For 10 point defects in crystals that contain lutetium, the table gives the defect formation energy and maximum shift of a host atom that UPET 0.3.1 yields at the PET-OMat-S level.

| crystal | crystal structure | defect | defect formation energy (eV) | max. shift of a host atom (Å) |
|---|---|---|---|---|
| Lu2Pd2Pb | P4/mbm | Lu vacancy, cell of 29 atoms | 2.83 | 0.095 |
| LuH2 | fluorite | Lu interstitial, cell of 25 atoms | 6.02 | 0.238 |
| SrLu2O4 | Cmcm | Kr interstitial, cell of 29 atoms | 6.64 | 1.922 |
| LuNi4Sn | F-43m | Sn vacancy, cell of 23 atoms | 1.54 | 0.327 |
| La2LuY3O9 | Cm | La-on-Y antisite (site 1 of 3), cell of 30 atoms | 0.34 | 0.129 |
| Lu2TaNbO8 | P2 | Lu vacancy (site 2 of 2), cell of 23 atoms | 14.26 | 0.341 |
| LaLuCO | R3m | La vacancy, cell of 27 atoms | 4.56 | 0.170 |
| Lu4Se3S | Pm-3m | Lu vacancy (next to 2 S and 4 Se), cell of 31 atoms | −0.30 | 0.081 |
| LuNiSb | half-Heusler | Ni vacancy, cell of 23 atoms | 0.80 | 0.121 |
| LuYTa2O8 | C2 | Ta interstitial, cell of 25 atoms | 4.79 | 0.310 |

A higher defect formation energy tends to go with a larger maximum shift of a host atom in this set. One exception involves the Lu vacancy in Lu2Pd2Pb and the La-on-Y antisite in La2LuY3O9. The defect formation energy of the Lu vacancy in Lu2Pd2Pb is higher (2.83 eV against 0.34 eV), but its maximum shift of a host atom is smaller (0.095 Å against 0.129 Å).